Let's start with the table. It has 9 films that contain arsenic, and the electron affinity, ionisation energy and minimum direct gap for each come from calculations with SCAN in GPAW 26.7.0. We took the structures as relaxed with PBEsol and then ran the calculations on them.

| crystal | crystal structure | film | electron affinity (eV) | ionisation energy (eV) | minimum direct gap (eV) |
|---|---|---|---|---|---|
| Al2InAs3(100) | I-4m2 | 4.1 Å | 3.7 | 5.5 | 1.994 |
| Ga2AsP(11-20) | R3m | 3.9 Å | 3.7 | 5.6 | 2.204 |
| GaIn2As3(100) | I-4m2 | 8.4 Å | 4.0 | 5.1 | 1.084 |
| GaAs(110) | zinc blende | 16.1 Å | 4.0 | 5.1 | 1.127 |
| AlGa2As2P(11-20) | P3m1 | 7.9 Å | 4.1 | 5.5 | 1.710 |
| Al2GaAs2P(11-20) | P3m1 | 7.9 Å | 4.2 | 5.6 | 1.666 |
| Al3As2P(010) | Cc | 17.9 Å | 4.5 | 5.7 | 1.648 |
| Al2GaAs3(11-20) | P3m1 | 6.0 Å | 5.0 | 5.5 | 0.668 |
| Al3Ga2As3P2(010) | Cm | 5.9 Å | 5.1 | 5.6 | 0.867 |

For minimum direct gap, the two ends are Ga2AsP(11-20) at 2.204 eV and Al2GaAs3(11-20) at 0.668 eV. There's a tendency here in the other direction. Where the electron affinity is larger, the minimum direct gap is usually smaller. Not every crystal fits, though. Al2GaAs2P(11-20) has an electron affinity of 4.2 eV against 4.0 eV for GaIn2As3(100), but its minimum direct gap, at 1.666 eV, is larger than the 1.084 eV of GaIn2As3(100).